**Hydrogen interstitials: defect formation energy and maximum shift of a host atom**

Quantum ESPRESSO 7.5 calculations with LDA provided the defect formation energy and maximum shift of a host atom of the 7 hydrogen interstitials in the table.

\begin{tabular}{lrrrr}
\hline
crystal & crystal structure & defect & defect formation energy (eV) & max. shift of a host atom (Å) \\
\hline
Sr2CaF6 & P-3m1 & H interstitial, cell of 37 atoms & 2.298 & 0.02 \\
Hf2Si & I4/mcm & H interstitial, cell of 25 atoms & -1.115 & 0.05 \\
LiGaO2 & R-3m & H interstitial, cell of 29 atoms & 3.035 & 0.29 \\
Ni & fcc & H interstitial, cell of 28 atoms & -0.225 & 0.04 \\
HfTi3O8 & Pm & H interstitial, cell of 25 atoms & 0.604 & 0.34 \\
BaTe & rock salt & H interstitial, cell of 33 atoms & 1.315 & 0.11 \\
GaIn2N3 & P3m1 & H interstitial, cell of 37 atoms & 0.689 & 0.52 \\
\hline
\end{tabular}

In this table the maximum shift of a host atom and the defect formation energy show no clear relation. The defects considered are neutral. Their energies are given with respect to exchange of atoms with the pure elements.